# Calculated shear modulus, bulk modulus and elastic constant C13 for crystals of two elements

For 11 crystals of two elements I computed the shear modulus, bulk modulus and elastic constant C13 with MEAM in LAMMPS, and the results are collected in the table below.

| crystal | structure | shear modulus (GPa) | bulk modulus (GPa) | C13 (GPa) |
|---|---|---|---|---|
| ZrAg | P4/nmm | 28.9 | 103 | 87.69 |
| AlNi | R-3m | 62.2 | 137 | 130.12 |
| Fe5Ni | R-3m | 25.9 | 138 | 119.11 |
| Cu4Pd | I4/m | 50.4 | 156 | 138.86 |
| V8Pt | I4/mmm | 60.5 | 167 | 131.23 |
| CoCu | P-3m1 | 65.3 | 177 | 119.77 |
| Ni2Pd | P-3m1 | 72.1 | 187 | 118.18 |
| Co5Cu | P-3m1 | 78.6 | 194 | 130.12 |
| FeCo9 | P-6m2 | 82.4 | 198 | 127.66 |
| AlN | wurtzite | 70.2 | 236 | 176.52 |
| Co3Pd2 | I4/mmm | 138.5 | 258 | 151.69 |

- The shear modulus spans from 25.9 GPa for Fe5Ni up to 138.5 GPa for Co3Pd2.
- On the whole, a higher bulk modulus goes along with a higher shear modulus in this set.
- This does not hold for Cu4Pd and AlNi: the bulk modulus of Cu4Pd is higher (156 GPa compared with 137 GPa), but its shear modulus is lower, 50.4 GPa against 62.2 GPa.
- Averaged over the 4 entries that contain cobalt, the shear modulus is 91.2 GPa, while the remaining crystals average 52.9 GPa.